Calculations with PBEsol in Quantum ESPRESSO provided the surface energy, work function and density of states near the Fermi level of the 10 films that contain copper listed here.

```
crystal         crystal structure    film  surface energy (J/m²)  work function (eV)  DOS within 0.2 eV of the Fermi level (states/eV per atom)
TiCu(001)                  P4/nmm  11.7 Å                  2.733                4.27                                                      1.098
AlCoCuW(110)                 P4mm   7.9 Å                  2.420                4.63                                                      0.839
TiNbCu4(110)                 Amm2   5.7 Å                  2.224                4.04                                                      0.760
NbCu(11-20)             NiAs type   8.0 Å                  1.085                4.74                                                      0.753
CuO(101)                 P4_2/mmc   5.1 Å                  0.612                5.58                                                      0.629
NiCu4(10-11)                 R-3m   6.5 Å                  2.089                4.71                                                      0.602
Al4Cu5Ir(010)                C2/m   8.0 Å                  1.565                4.77                                                      0.438
TlCu2Se2(101)              I4/mmm   7.3 Å                  0.380                5.24                                                      0.388
ZnCu(11-20)                  R-3m   5.3 Å                  1.459                4.35                                                      0.322
CrCuSe2(11-20)                R3m   7.4 Å                  0.564                4.80                                                      0.230
```

In this set, TiNbCu4(110) has the smallest work function, 4.04 eV, and CuO(101) the largest, 5.58 eV. Crystals with a larger work function mostly have a lower surface energy. NiCu4(10-11) and ZnCu(11-20) run against this tendency. The work function is 4.71 eV for NiCu4(10-11) and 4.35 eV for ZnCu(11-20), but the surface energy of NiCu4(10-11), 2.089 J/m², is higher than that of ZnCu(11-20), 1.459 J/m². For NbCu(11-20) and NiCu4(10-11), the work function is 4.74 eV and 4.71 eV, nearly the same, whereas the surface energy is 1.085 J/m² and 2.089 J/m².